For 18 crystals that contain zinc, the effective electron mass and bulk modulus below were calculated with PBEsol in the unnamed plane-wave code.

| crystal | electron mass (mₑ) | bulk modulus (GPa) |
|---|---|---|
| Mg2Zn3TeSe4 (R3m) | 0.11 | 52.77 |
| Mg3ZnSiSnO8 (R3m) | 0.30 | 161.48 |
| ZnGaCuS3 (Cm) | 0.13 | 83.57 |
| HfZn4SiO8 (I-4) | 0.33 | 122.69 |
| Zn3Si2GeP6 (C2) | 0.20 | 89.94 |
| Zn2AlGa2InO8 (C2/m) | 0.24 | 175.58 |
| Zn2AlAgSe3S (Cm) | 0.12 | 66.57 |
| Mg4ZnCdO6 (Pm) | 0.28 | 157.49 |
| ZnGa2SiAs4 (I-42m) | 0.05 | 72.10 |
| ZnCdSi2As4 (I-4) | 0.07 | 70.77 |
| NaZnP (P6_3mc) | 0.11 | 41.78 |
| Zn2AlAuTe4 (I-42m) | 0.06 | 53.21 |
| ZnCd2Te3 (Cmc2_1) | 0.07 | 43.91 |
| ZnCd3Te2SeS (Cm) | 0.06 | 50.31 |
| Mg3Zn2CdSe3S3 (P31m) | 0.15 | 58.29 |
| MgZnO2 (Cm) | 0.26 | 131.03 |
| Zn5Cd2Te7 (R3m) | 0.08 | 46.68 |
| Zn6Se5S (R3) | 0.11 | 66.72 |

As a tendency, the effective electron mass is larger where the bulk modulus is higher. Compare ZnGa2SiAs4 and NaZnP: ZnGa2SiAs4 has the higher bulk modulus (72.10 GPa, 41.78 GPa), but the smaller effective electron mass (0.05 mₑ, 0.11 mₑ). Compare Zn2AlGa2InO8 with HfZn4SiO8 as well. The bulk modulus of Zn2AlGa2InO8 is higher (175.58 GPa versus 122.69 GPa), while its effective electron mass is smaller (0.24 mₑ versus 0.33 mₑ), which is another exception. Split the table: 5 crystals contain oxygen, with a mean bulk modulus of 149.65 GPa. The others average 61.28 GPa. At 175.58 GPa, the bulk modulus of Zn2AlGa2InO8 is the highest. At 41.78 GPa, that of NaZnP is the lowest.